### Films with (10-10) faces, calculated electron affinity and band gap

For 6 films with (10-10) faces we calculated the electron affinity and band gap with PBE+D4 in CP2K 2026.2. The values are set out in the following table. The crystal structures were relaxed beforehand with PBEsol.

| crystal | crystal structure | film | electron affinity (eV) | band gap (eV) |
|---|---|---|---|---|
| BP(10-10) | wurtzite | 11.0 Å | 4.49 | 0.61 |
| ZnS(10-10) | P6_3mc | 7.6 Å | 4.05 | 1.00 |
| ZnO(10-10) | wurtzite | 5.6 Å | 4.51 | 1.37 |
| GaN(10-10) | wurtzite | 11.0 Å | 4.01 | 1.63 |
| ZnTe(10-10) | wurtzite | 7.4 Å | 3.29 | 1.83 |
| SiC(10-10) | P6_3mc | 8.0 Å, H-capped | 2.05 | 2.98 |

For band gap, the extremes are SiC(10-10) at 2.98 eV and BP(10-10) at 0.61 eV, the former being the largest and the latter the smallest in the table. A larger band gap tends to go with a smaller electron affinity, although not in every case. Compare ZnO(10-10) with BP(10-10): band gap 1.37 eV against 0.61 eV, electron affinity 4.51 eV against 4.49 eV. Here the larger band gap comes with a larger electron affinity, contrary to the tendency.